Results for chlorine-doped crystals that contain sulfur: substitution energy and change in volume per atom

Each of the 11 chlorine-doped crystals that contain sulfur below was calculated with r2SCAN+D3(BJ) in the unnamed plane-wave code, and the table gives the resulting substitution energy and change in volume per atom.

```
crystal      crystal structure                                                                defect  substitution energy (eV)  change in volume (%)
TaSn2Se4S2                P3m1                                            Cl-doped, cell of 36 atoms                    −0.755                  1.26
ZrHf2S6                  P-3m1                                            Cl-doped, cell of 36 atoms                    −0.205                 −0.19
W3MoS8                   P-6m2                                            Cl-doped, cell of 36 atoms                     1.603                 −0.12
Pt2Sn3S10                 C2/m                                            Cl-doped, cell of 45 atoms                     0.165                 −0.33
Hf2TeSeS2                 P3m1                                            Cl-doped, cell of 24 atoms                    −1.283                 −1.76
TaMo3Se2S6                  Pm                                            Cl-doped, cell of 24 atoms                    −0.537                 −0.01
SnS2                 CdI2 type  Cl-doped, +1.6% biaxial strain in the (0001) plane, cell of 27 atoms                    −0.166                  1.17
Zr2Hf3Se7S3               P3m1                                            Cl-doped, cell of 45 atoms                     0.165                 −0.14
TiPt3Se7S                   Pm                                            Cl-doped, cell of 24 atoms                     0.536                 −0.47
Hf4TaTe4S6               P-3m1                                            Cl-doped, cell of 60 atoms                    −1.329                 −0.69
NbS2                  P6_3/mmc                                            Cl-doped, cell of 24 atoms                    −0.900                  0.61
```

Sorted by change in volume per atom, the crystals show no clear pattern in their substitution energies. Split by whether they contain tin, the crystals give mean changes in volume per atom of 0.70 % (the 3 that do) and −0.35 % (the rest). No crystal here has a change in volume per atom above that of Cl-doped TaSn2Se4S2, which is 1.26 %, and none has one below that of Cl-doped Hf2TeSeS2, which is −1.76 %. Each defect is neutral, and its energy assumes that atoms are exchanged with the pure elements.